**Minimum direct gaps of crystals of space group R3m that contain oxygen: calculated values**

The minimum direct gaps of 10 crystals of space group R3m that contain oxygen are given below. These values come from calculations with HSE06@PBE in GPAW 26.7.0. The crystal structures were relaxed beforehand with PBEsol. The mean atomic masses require no calculation. They are taken from the formulas.

| crystal | minimum direct gap (eV) | mean atomic mass (u) |
|---|---|---|
| LiCNO | 6.4 | 12.2 |
| NaCNO | 6.1 | 16.3 |
| KCNO | 6.1 | 20.3 |
| Al2O3 | 6.0 | 20.4 |
| K2TaNbO6 | 3.9 | 44.8 |
| CaZr2PbO6 | 5.8 | 52.6 |
| SrZrO2 | 1.2 | 52.7 |
| In2O3 | 2.4 | 55.5 |
| AlBiO3 | 4.0 | 56.8 |
| ZrHfPb2O6 | 4.1 | 78.0 |

Next we compare the minimum direct gap with the mean atomic mass. Crystals with a larger minimum direct gap mostly have a lower mean atomic mass. An example against the trend is ZrHfPb2O6 compared with SrZrO2. With 4.1 eV against 1.2 eV, ZrHfPb2O6 has the larger minimum direct gap. Its mean atomic mass, however, is higher: 78.0 u against 52.7 u.

The largest minimum direct gap in the table belongs to LiCNO, at 6.4 eV. The smallest belongs to SrZrO2, at 1.2 eV. Split the table into two groups. The 3 crystals that contain carbon have a mean minimum direct gap of 6.2 eV. The others have a mean of 3.9 eV.